The 7 crystals of space group P6_3/mmc that contain oxygen considered here were each calculated with PBE, using VASP, and their Debye temperature, Poisson's ratio, elastic constant C33 and electronic permittivity are collected in the table.

```
crystal   elastic Debye temperature (K)  Poisson's ratio  C33 (GPa)  electronic relative permittivity
AlInO3                              589            0.292     297.62                             3.970
Mg2In2O5                            420            0.345     192.33                             4.062
YGaO3                               515            0.308     228.38                             4.230
GaInO3                              489            0.310     252.86                             4.657
ScInO3                              472            0.329     235.67                             4.676
GaCuO2                              460            0.328     445.49                             5.797
GaBiO3                              332            0.358     196.79                             5.962
```

With a Debye temperature of 589 K, AlInO3 stands at the top of the set. GaBiO3 stands at the bottom, with 332 K. An inverse relation between Debye temperature and Poisson's ratio is apparent. Crystals whose Debye temperature is higher generally have a lower Poisson's ratio, though not in every case. An exception is ScInO3. Its Debye temperature (472 K) is higher than that of GaCuO2 (460 K), yet its Poisson's ratio, 0.329, is higher than the 0.328 of GaCuO2.